## Calculated values of mean nearest-neighbour distance, electron affinity, band gap and ionisation energy for a set of films that contain chlorine

We ran PBEsol calculations in GPAW for 9 films that contain chlorine, and the table shows the resulting mean nearest-neighbour distance, electron affinity, band gap and ionisation energy.

| crystal | crystal structure | film | mean nearest-neighbour distance (Å) | electron affinity (eV) | band gap (eV) | ionisation energy (eV) |
|---|---|---|---|---|---|---|
| Li4PCl(11-20) | R-3m | 8.4 Å | 2.3916 | 2.63 | 1.348 | 4.0 |
| Li3ICl2(100) | I4/mmm | 11.6 Å | 2.5153 | 1.88 | 3.233 | 5.1 |
| CdBiS2Cl(001) | Pnma | 18.8 Å | 2.5706 | 4.11 | 0.941 | 5.0 |
| Cs2TiCl6(111) | Fm-3m | 11.8 Å | 2.6089 | 4.30 | 2.315 | 6.6 |
| Cs2HfCl6(111) | Fm-3m | 17.9 Å | 2.7038 | 2.66 | 4.144 | 6.8 |
| BaClF(100) | P4/nmm | 8.7 Å | 2.7299 | 1.15 | 5.208 | 6.4 |
| NaCl(001) | – | 14 Å, Na at the surface | 2.7818 | 1.68 | 5.020 | 6.7 |
| KTlCl2(10-10) | P-3m1 | 7.5 Å | 2.9619 | 2.44 | 3.664 | 6.1 |
| Cs5Br4Cl(100) | I4/m | 5.6 Å | 3.4182 | 1.32 | 4.146 | 5.5 |

The mean nearest-neighbour distance spans from 2.3916 Å for Li4PCl(11-20) up to 3.4182 Å for Cs5Br4Cl(100). Crystals with a larger mean nearest-neighbour distance tend to have a larger band gap as well, though not in every case. An example that goes the other way: the mean nearest-neighbour distance of KTlCl2(10-10) (2.9619 Å) is larger than that of BaClF(100) (2.7299 Å), and still KTlCl2(10-10) has a smaller band gap, 3.664 eV compared with 5.208 eV.